Crystals that contain silicon: minimum optical phonon frequency and product of resistivity and mean free path

The table below lists the minimum optical phonon frequency and product of resistivity and mean free path of 13 crystals that contain silicon, and every value in it was calculated with r2SCAN in the unnamed plane-wave code.

```
crystal                min. optical phonon at Γ (cm⁻¹)  resistivity × mean free path (×10⁻¹⁶ Ω m²)
Pd2SiGe (P4/mmm)                                   -33                                         9.0
SrCdSi (P-6m2)                                      99                                        32.3
ZrPtRuSi2 (I-4m2)                                  106                                        13.4
NiPdSi4 (P4/mmm)                                   107                                        13.6
CaSi2 (I4_1/amd)                                   128                                        22.5
SrSi2 (R-3m)                                       129                                        62.3
YRu2Si2 (I4/mmm)                                   140                                        13.5
W2SiB (P-6m2)                                      150                                        10.9
PdPtSi (half-Heusler)                              178                                         9.5
VRuSi (half-Heusler)                               193                                         7.6
CoNiSi4 (P4/mmm)                                   194                                        14.6
TiNbSi (P3m1)                                      196                                        11.7
Ni3Si (Cu3Au type)                                 212                                        22.6
```

Of all the crystals listed, Ni3Si has the highest minimum optical phonon frequency (212 cm⁻¹) and Pd2SiGe the lowest (-33 cm⁻¹). It is worth checking whether the minimum optical phonon frequency and the product of resistivity and mean free path are related, but in this table there is no clear connection between them. Among the crystals listed, 3 contain palladium. Their minimum optical phonon frequency averages 84 cm⁻¹, compared with 155 cm⁻¹ for the others. The minimum optical phonon frequency of CaSi2 (128 cm⁻¹) is almost equal to that of SrSi2 (129 cm⁻¹), and yet their values of product of resistivity and mean free path are clearly apart: 22.5 ×10⁻¹⁶ Ω m² for CaSi2 and 62.3 ×10⁻¹⁶ Ω m² for SrSi2. Before moving on, check the sign of every phonon frequency in the table. A negative entry is the usual way of writing an imaginary frequency, and such a frequency means the structure is not stable in this form.